For 12 films that contain oxygen, the table gives surface energy and mean nearest-neighbour distance as calculated with MACE-MPA-0 in MACE 0.3.16.

| crystal | crystal structure | film | surface energy (J/m²) | mean nearest-neighbour distance (Å) |
|---|---|---|---|---|
| Ce2O3(0001) | P-3m1 | 11.9 Å | 0.65 | 2.37 |
| YZnAsO(100) | P4/nmm | 5.9 Å | 0.92 | 2.31 |
| KSbO3(11-20) | R-3 | 8.2 Å | 0.59 | 2.11 |
| Mg3Zn2O5(001) | Immm | 7.5 Å | 1.97 | 2.07 |
| ZrO2(100) | P4_2/nmc | 14.3 Å | 0.80 | 2.07 |
| Sr2Cu3O5(100) | Cmmm | 3.9 Å | 0.88 | 2.02 |
| HfO2(001) | P2_1/c | 7.9 Å | 1.11 | 1.99 |
| Li2O(111) | antifluorite | 8.0 Å | 0.44 | 1.99 |
| CuO(101) | P4_2/mmc | 12.6 Å | 0.54 | 1.91 |
| La2SO6(001) | C2/c | 7.9 Å | 0.87 | 1.85 |
| V2Cd2O7(110) | C2/m | 16.6 Å | 0.29 | 1.83 |
| AlGaO3(001) | C2/m | 22.2 Å | 1.05 | 1.81 |

Across the table, the mean nearest-neighbour distance and the surface energy vary without a clear connection. The mean nearest-neighbour distance is largest for Ce2O3(0001) (2.37 Å) and smallest for AlGaO3(001) (1.81 Å).